Films with (010) faces: calculated ionisation energy, surface energy and minimum direct gap

Using the unnamed code, I obtained the ionisation energy, surface energy and minimum direct gap of 10 films with (010) faces at the PBEsol level. These calculated values are listed in the table.

| crystal | crystal structure | film | ionisation energy (eV) | surface energy (J/m²) | minimum direct gap (eV) |
|---|---|---|---|---|---|
| Ga2HgSe2(010) | C2/m | 9.3 Å | 5.01 | 0.51 | 0.8 |
| Al2GaIn3N6(010) | Cm | 10.0 Å | 5.24 | 1.58 | 0.9 |
| GaIn3P4(010) | Cm | 8.2 Å | 5.27 | 0.69 | 1.4 |
| AlGa3As2P2(010) | Cm | 7.9 Å | 5.27 | 0.80 | 1.5 |
| SnO2(010) | Pbca | 14.5 Å | 8.15 | 1.38 | 1.6 |
| MgHgS2(010) | Cm | 8.2 Å | 6.13 | 0.42 | 1.8 |
| Ga5AsP4(010) | Cm | 3.9 Å | 5.50 | 0.67 | 1.9 |
| Ba2SrS3(010) | Immm | 9.3 Å | 4.34 | 0.37 | 2.1 |
| SrCa4O5(010) | C2/m | 3.4 Å | 3.69 | 1.16 | 2.3 |
| KClO3(010) | P2_1/m | 16.8 Å | 6.70 | 0.18 | 5.1 |

Across this set, the ionisation energy does not follow the minimum direct gap in any clear way. At 8.15 eV, the ionisation energy of SnO2(010) is the highest in the table. The lowest ionisation energy, 3.69 eV, belongs to SrCa4O5(010).